Using ABINIT at the G0W0@LDA level, the minimum direct gaps were obtained for 13 crystals of space group P3m1 that contain sulfur. They are listed below. The geometries used here come from relaxations with PBE. The mean atomic mass is fixed by the formula and is not an output of the calculations.

```
crystal	minimum direct gap (eV)	mean atomic mass (u)
Mg2SeS	3.92	39.9
CaBe2CS	3.29	20.4
CdZnS2	2.33	60.5
Cd3Se2S	1.00	87.9
Al2CS	2.97	24.5
Zn3Se2S	1.81	64.4
ZnPb2S3	2.37	96.0
Zn2SeS	2.12	60.4
ScCuS2	2.55	43.2
Cd2SeS	1.19	84.0
Ga2CS	1.69	45.9
ZnCdSeS	1.83	72.2
Mg3Se2S	3.71	43.8
```

The minimum direct gap ranges from 1.00 eV for Cd3Se2S to 3.92 eV for Mg2SeS. Where the minimum direct gap is larger, the mean atomic mass is mostly lower. ZnPb2S3 and Ga2CS go against this: ZnPb2S3 has the larger minimum direct gap (2.37 eV against 1.69 eV), yet its mean atomic mass is higher (96.0 u against 45.9 u). CdZnS2 and ZnPb2S3 have nearly the same minimum direct gap (2.33 eV and 2.37 eV) but clearly different mean atomic masses (60.5 u and 96.0 u).